For 13 point defects in crystals that contain yttrium, distance to the site's neighbours and change in volume per atom were calculated with PBEsol in Quantum ESPRESSO and are tabulated below.

| crystal | crystal structure | defect | mean distance to neighbours (Å) | change in volume (%) |
|---|---|---|---|---|
| YIr2 | cubic Laves | 12.5% Zr | 3.104 | -0.714 |
| SrYPb6 | Fm-3m | Sn-doped, cell of 32 atoms | 3.416 | -0.337 |
| YGaN2 | P-4m2 | Ca-doped, cell of 32 atoms | 2.279 | -0.142 |
| YRh | CsCl type | 12.5% Ir | 2.922 | -0.051 |
| YSc2AlN4 | C2 | 25% Ge | 2.171 | -0.020 |
| Y2HSe2I | Pmm2 | Br-doped, cell of 24 atoms | 2.967 | 0.068 |
| YScInN3 | C2/m | 16.7% Cd | 2.472 | 0.310 |
| Y2Sc3N5 | Immm | 10% C | 2.340 | 1.101 |
| YRh2 | cubic Laves | 25% La | 3.154 | 1.617 |
| YCu | CsCl type | 12.5% La | 3.054 | 1.622 |
| YGa3N4 | P3m1 | In-doped, cell of 32 atoms | 2.142 | 1.953 |
| Y2Sc2AlN5 | R3m | Ba-doped, cell of 30 atoms | 2.951 | 9.050 |
| Y2Sc2InN5 | R-3m | 20% Se | 2.694 | 11.851 |

The change in volume per atom ranges from -0.714 % for YIr2 with 12.5% Zr to 11.851 % for Y2Sc2InN5 with 20% Se. Across the table, the distance to the site's neighbours gives little indication of the change in volume per atom. Despite similar distances to the site's neighbours, 2.967 Å and 2.951 Å, the change in volume per atom of Br-doped Y2HSe2I (0.068 %) differs clearly from that of Ba-doped Y2Sc2AlN5 (9.050 %).